This memo covers 9 sheets that contain sulfur. Their layer spacing and energy above the bulk were calculated with MACE 0.3.16 using MACE-MPA-0+D3(BJ), and the results are tabulated below.

```
crystal,form,layer spacing (Å),energy above the bulk (J/m²)
ZnAl2S4,2 layers,11.70,0.64
AlBiS3,3 layers,9.19,0.30
InS,3 layers,8.32,0.33
MoTeS,2 layers,6.83,0.53
WTeS,5 layers,6.66,0.72
MoSeS,4 layers,6.21,0.58
MnReS4,2 layers,5.86,0.55
ZrHfS4,4 layers,5.76,0.41
ZrS2,2 layers,5.75,0.41
```

The layer spacing and the energy above the bulk do not appear to be related in any consistent way here. Of the crystals listed, ZnAl2S4 has the largest layer spacing (11.70 Å) and ZrS2 the smallest (5.75 Å).